**Calculated density of states near the Fermi level, electron–phonon coupling constant, mean nearest-neighbour distance and c-axis product of resistivity and mean free path of crystals that contain calcium**

For 9 crystals that contain calcium we collect here the density of states near the Fermi level, electron–phonon coupling constant, mean nearest-neighbour distance and c-axis product of resistivity and mean free path, obtained from calculations with PBEsol in the unnamed plane-wave code.

```json
[
  {"crystal": "CaCuO2 (P4/mmm)", "DOS within 0.2 eV of the Fermi level (states/eV per atom)": 0.174, "electron–phonon coupling λ": 0.11, "mean nearest-neighbour distance (Å)": 2.05, "c-axis product of resistivity and mean free path (×10⁻¹⁶ Ω m²)": 851.2},
  {"crystal": "CaIn2 (P6_3/mmc)", "DOS within 0.2 eV of the Fermi level (states/eV per atom)": 0.169, "electron–phonon coupling λ": 0.14, "mean nearest-neighbour distance (Å)": 3.01, "c-axis product of resistivity and mean free path (×10⁻¹⁶ Ω m²)": 93.6},
  {"crystal": "CaSi2 (CdI2 type)", "DOS within 0.2 eV of the Fermi level (states/eV per atom)": 0.197, "electron–phonon coupling λ": 0.22, "mean nearest-neighbour distance (Å)": 2.59, "c-axis product of resistivity and mean free path (×10⁻¹⁶ Ω m²)": 46.9},
  {"crystal": "CaGe2Sn2 (P-3m1)", "DOS within 0.2 eV of the Fermi level (states/eV per atom)": 0.278, "electron–phonon coupling λ": 0.50, "mean nearest-neighbour distance (Å)": 2.84, "c-axis product of resistivity and mean free path (×10⁻¹⁶ Ω m²)": 35.5},
  {"crystal": "CaCo2Ge2 (I4/mmm)", "DOS within 0.2 eV of the Fermi level (states/eV per atom)": 0.447, "electron–phonon coupling λ": 0.17, "mean nearest-neighbour distance (Å)": 2.46, "c-axis product of resistivity and mean free path (×10⁻¹⁶ Ω m²)": 13.2},
  {"crystal": "CaNi2P2 (I4/mmm)", "DOS within 0.2 eV of the Fermi level (states/eV per atom)": 0.427, "electron–phonon coupling λ": 0.25, "mean nearest-neighbour distance (Å)": 2.40, "c-axis product of resistivity and mean free path (×10⁻¹⁶ Ω m²)": 9.9},
  {"crystal": "CaCu2Si2 (I4/mmm)", "DOS within 0.2 eV of the Fermi level (states/eV per atom)": 0.301, "electron–phonon coupling λ": 0.26, "mean nearest-neighbour distance (Å)": 2.51, "c-axis product of resistivity and mean free path (×10⁻¹⁶ Ω m²)": 9.6},
  {"crystal": "CaPd2P2 (I4/mmm)", "DOS within 0.2 eV of the Fermi level (states/eV per atom)": 0.359, "electron–phonon coupling λ": 0.42, "mean nearest-neighbour distance (Å)": 2.47, "c-axis product of resistivity and mean free path (×10⁻¹⁶ Ω m²)": 9.4},
  {"crystal": "CaPd5 (P6/mmm)", "DOS within 0.2 eV of the Fermi level (states/eV per atom)": 0.848, "electron–phonon coupling λ": 0.37, "mean nearest-neighbour distance (Å)": 2.71, "c-axis product of resistivity and mean free path (×10⁻¹⁶ Ω m²)": 6.3}
]
```

In this set, no crystal exceeds CaGe2Sn2 in electron–phonon coupling constant (0.50), and none falls below CaCuO2 (0.11). As a rule, crystals with a larger electron–phonon coupling constant tend to have a smaller c-axis product of resistivity and mean free path, though the tendency is not strict. Compare CaGe2Sn2 with CaCu2Si2. Although CaGe2Sn2 has the larger electron–phonon coupling constant (0.50 versus 0.26), its c-axis product of resistivity and mean free path of 35.5 ×10⁻¹⁶ Ω m² is larger than that of CaCu2Si2, which is 9.6 ×10⁻¹⁶ Ω m².